**Band gap, Poisson's ratio and density of crystals that contain sulfur**

VASP was used with PBEsol for all entries. The table holds band gap, Poisson's ratio and density. It covers 8 crystals that contain sulfur.

\begin{tabular}{lrrrr}
\hline
crystal & structure & band gap (eV) & Poisson's ratio & density (g/cm³) \\
\hline
AgS & zinc blende & 0.0 & 0.4682 & 5.3 \\
AuAsS & Pnma & 0.0 & 0.4255 & 7.5 \\
ScAgS2 & P3m1 & 1.3 & 0.3809 & 4.5 \\
ZnAg2SiS4 & I-4 & 1.6 & 0.3705 & 4.5 \\
ZnCd3Se3S & Amm2 & 0.5 & 0.3545 & 5.4 \\
Na2ZnSnSe3S & Cm & 0.2 & 0.3539 & 4.2 \\
Al2Cu2S3O & Pm & 0.7 & 0.3226 & 4.1 \\
Li3CrS4 & P-43m & 0.0 & 0.3180 & 1.7 \\
\hline
\end{tabular}

A higher Poisson's ratio mostly goes with a higher density. The link is not strict. ScAgS2 and ZnCd3Se3S break this trend. ScAgS2 has the higher Poisson's ratio of the two, 0.3809 against 0.3545. Yet its density is lower: 4.5 g/cm³ against 5.4 g/cm³. Among these crystals, AgS has the highest Poisson's ratio. Li3CrS4 has the lowest one.

A band gap calculated with PBEsol is usually smaller than the measured one.